We calculated density of states near the Fermi level and work function for 11 films with (100) faces that contain silver with PBE, using CP2K. The table gives the results. All structures had been relaxed with PBEsol before these calculations.

| crystal | crystal structure | film | DOS within 0.2 eV of the Fermi level (states/eV per atom) | work function (eV) |
|---|---|---|---|---|
| NiAg2Sn(100) | P4/nmm | 6.2 Å | 0.5 | 4.5 |
| Ti2AlCo4Ag(100) | Cmmm | 6.0 Å | 0.7 | 4.2 |
| SrNiAgAs2(100) | I-4m2 | 8.5 Å | 0.5 | 3.8 |
| Ag3Sn(100) | Pmmn | 7.2 Å | 0.3 | 4.4 |
| InCu4Ag2Sn(100) | – | 9 Å, In at the surface | 0.4 | 4.6 |
| CuAgPdSn(100) | Pmn2_1 | 6.8 Å | 0.5 | 4.6 |
| AlCuAg2(100) | I-4m2 | 5.7 Å | 0.3 | 4.4 |
| Al6Ag(100) | C2/m | 13.0 Å | 0.4 | 4.3 |
| AlCoAg(100) | I4mm | 7.2 Å | 1.0 | 4.0 |
| TaCu4Ag2Sn(100) | – | 9 Å, Ta at the surface | 0.6 | 4.8 |
| Cu2AgSn(100) | Pmn2_1 | 6.7 Å | 0.4 | 4.6 |

In this set, the density of states near the Fermi level does not follow the work function in any clear way. Averaged over the 6 crystals that contain tin, the work function is 4.6 eV. For the rest it is 4.1 eV. Of the crystals listed, TaCu4Ag2Sn(100) has the largest work function (4.8 eV) and SrNiAgAs2(100) the smallest work function (3.8 eV).